The table below lists the gap between filled and empty levels, defect formation energy and maximum atomic spin moment of 6 point defects in crystals that contain aluminium, and every value in it was calculated with LDA in SIESTA.

| crystal | crystal structure | defect | gap between filled and empty levels (eV) | defect formation energy (eV) | max. spin moment of an atom (μB) |
|---|---|---|---|---|---|
| LiAlO2 | R-3m | F interstitial, cell of 29 atoms | 1.0 | 2.1 | 0.473 |
| Al4In2P5N | Cm | P-on-Al antisite (site 3 of 4), cell of 24 atoms | 0.0 | 2.3 | 0.000 |
| AlCl3 | – | Al vacancy, sheet, cell of 31 atoms | 0.4 | 8.8 | 0.472 |
| TaAlSi2O8 | I-4m2 | Si vacancy (site 2 of 2), cell of 23 atoms | 0.5 | 11.7 | 0.934 |
| Al2O3 | C2/m | Al vacancy (6-fold site), cell of 29 atoms | 0.0 | 13.4 | 0.460 |
| AlF3 | ReO3 type | Al vacancy, cell of 31 atoms | 0.2 | 18.5 | 0.441 |

- There is a clear trend between the maximum atomic spin moment and the gap between filled and empty levels. On the whole, the crystals with a larger maximum atomic spin moment also show a larger gap between filled and empty levels.
- Not every pair follows the trend, however. The Si vacancy in TaAlSi2O8 has a larger maximum atomic spin moment than the F interstitial in LiAlO2, with 0.934 μB compared with 0.473 μB, but its gap between filled and empty levels of 0.5 eV is smaller than the 1.0 eV of the F interstitial in LiAlO2.
- Looking only at the maximum atomic spin moment, we could hardly tell the F interstitial in LiAlO2 (0.473 μB) from the Al vacancy in AlCl3 (0.472 μB). Their gap between filled and empty levels, on the other hand, is clearly different, with 1.0 eV and 0.4 eV.

All defects here are neutral, and their energies refer to atoms exchanged with the pure elements.